A computational survey of density of states near the Fermi level, density, volume per atom and Fermi velocity in elemental crystals

The table below summarises the density of states near the Fermi level, density, volume per atom and Fermi velocity of 7 elemental crystals. All values were obtained from vdW-DF3-opt1 calculations performed in Quantum ESPRESSO 7.5.

| crystal | structure | DOS within 0.2 eV of the Fermi level (states/eV per atom) | density (g/cm³) | volume per atom (Å³) | mean Fermi velocity (×10⁵ m/s) |
|---|---|---|---|---|---|
| Ir | I4/mmm | 1.2 | 21.75 | 14.67 | 6.617 |
| Pt | fcc | 1.8 | 21.30 | 15.21 | 4.242 |
| Pt | I4/mmm | 1.1 | 21.07 | 15.38 | 6.557 |
| W | fcc | 1.3 | 18.95 | 16.11 | 4.982 |
| Ru | hcp | 0.8 | 12.47 | 13.46 | 6.483 |
| Rh | I4/mmm | 1.5 | 12.16 | 14.05 | 5.272 |
| Sb | fcc | 0.7 | 7.51 | 26.93 | 13.379 |

In broad terms, the density of states near the Fermi level tends to be lower where the Fermi velocity is higher. Comparing Ir with Ru illustrates a departure from the trend. With a Fermi velocity of 6.617 ×10⁵ m/s against 6.483 ×10⁵ m/s, Ir might be expected to follow the pattern, yet its density of states near the Fermi level of 1.2 states/eV per atom is higher than the 0.8 states/eV per atom found for Ru.